Below are calculated formation energy and mean nearest-neighbour distance for 18 crystals that contain vanadium. Method: PBEsol, program: the unnamed code. The mean atomic mass column isn't a calculated result. It follows directly from the formula.

| crystal | structure | formation energy (eV/atom) | mean atomic mass (u) | mean nearest-neighbour distance (Å) |
|---|---|---|---|---|
| VO2 | P4_2/mnm | −2.436 | 27.65 | 1.905 |
| VNiBiO6 | Cc | −1.311 | 46.07 | 1.812 |
| VCo2WSi2 | Pmc2_1 | −0.571 | 68.14 | 2.319 |
| VPt4 | I4/m | −0.378 | 166.25 | 2.702 |
| VW2Si4Ge2 | Cm | −0.336 | 75.14 | 2.567 |
| VNi3Si4 | Pm | −0.471 | 42.42 | 2.328 |
| V3CrO8 | Cmmm | −2.330 | 27.73 | 1.887 |
| Ca2ZrVO6 | P4/mmm | −2.935 | 31.83 | 2.073 |
| Nb4VC5 | R-3m | −0.587 | 48.26 | 2.184 |
| LuVAg | I4mm | 0.202 | 111.26 | 2.827 |
| Ta3Nb4VC2N6 | Cm | −1.066 | 67.09 | 2.173 |
| TaNbVC3 | C2/m | −0.586 | 60.14 | 2.132 |
| HfVCN | R3m | −1.100 | 63.86 | 2.137 |
| Ti2Ta2VC5 | R-3m | −0.762 | 56.86 | 2.154 |
| VPt3 | I4/mmm | −0.474 | 159.05 | 2.718 |
| V8Co3Ni | Pm-3m | 0.404 | 53.59 | 2.372 |
| V3Ga3P8 | P-6 | −0.015 | 43.56 | 2.300 |
| ZrHfTa2Nb2V2C8 | R3m | −0.674 | 63.46 | 2.189 |

Of all the crystals here, Ca2ZrVO6 has the lowest formation energy, −2.935 eV/atom, and V8Co3Ni the highest, 0.404 eV/atom. Crystals with a larger mean nearest-neighbour distance mostly have a higher formation energy as well, though not in every case. VPt3 and V3Ga3P8 go against this. VPt3 has the larger mean nearest-neighbour distance of the two (2.718 Å against 2.300 Å), yet its formation energy is lower: −0.474 eV/atom against −0.015 eV/atom. 4 of the crystals contain oxygen. Their formation energy averages −2.253 eV/atom, while the others come to −0.458 eV/atom.